Using PBEsol in the unnamed code, we calculate the maximum gap near the Fermi level, change in volume per atom and distance to the site's neighbours for each of 14 point defects in crystals that contain copper. The table shows the values.

| crystal | crystal structure | defect | max. gap near the Fermi level (eV) | change in volume (%) | mean distance to neighbours (Å) |
|---|---|---|---|---|---|
| ZnCu2SiTe4 | I-42m | Ag-doped, cell of 32 atoms | 0.2 | 0.363 | 2.70 |
| CdCu2SnSe4 | I-42m | Bi-doped, cell of 32 atoms | 0.3 | 1.218 | 2.76 |
| ZnCu2SiSe4 | Pmn2_1 | Ge-doped, cell of 32 atoms | 0.3 | 0.794 | 2.40 |
| CuSbS2 | Pnma | Pd-doped, cell of 32 atoms | 0.4 | 0.675 | 2.37 |
| Cu2S | P4_32_12 | 12.5% P | 0.5 | 0.028 | 2.27 |
| AlCuHg2S4 | I-4 | Bi-doped, cell of 40 atoms | 0.6 | 1.489 | 2.75 |
| CuP2 | P2_1/c | Zn-doped, cell of 24 atoms | 0.7 | 1.131 | 2.42 |
| CdCu2SiS4 | Pmn2_1 | Se-doped, cell of 32 atoms | 1.0 | 1.079 | 2.42 |
| Al2CuAgTe4 | I-4 | P-doped, cell of 32 atoms | 1.1 | -2.264 | 2.33 |
| Cu2SiS3 | Cc | Bi-doped, cell of 36 atoms | 1.1 | 3.499 | 2.64 |
| ScInCu2O4 | P-3m1 | Zn-doped, −1% biaxial strain in the (0001) plane, cell of 32 atoms | 1.3 | -0.607 | 2.12 |
| CuScO2 | P6_3/mmc | S-doped, cell of 32 atoms | 1.8 | 1.177 | 2.12 |
| CuSnF6 | P-1 | In-doped, cell of 32 atoms | 2.0 | -2.384 | 2.09 |
| YCuO2 | R-3m | Ti-doped, cell of 28 atoms | 2.1 | -3.694 | 2.07 |

Bi-doped CdCu2SnSe4 has the largest distance to the site's neighbours in the table, 2.76 Å, and Ti-doped YCuO2 has the smallest distance to the site's neighbours, 2.07 Å. Crystals with a larger distance to the site's neighbours mostly have a larger change in volume per atom as well. Ag-doped ZnCu2SiTe4 and S-doped CuScO2 go against this tendency: Ag-doped ZnCu2SiTe4 has the larger distance to the site's neighbours (2.70 Å against 2.12 Å), yet its change in volume per atom is smaller, 0.363 % against 1.177 %. Averaged over the 3 crystals that contain oxygen, the distance to the site's neighbours is 2.10 Å, against 2.47 Å for the remaining crystals.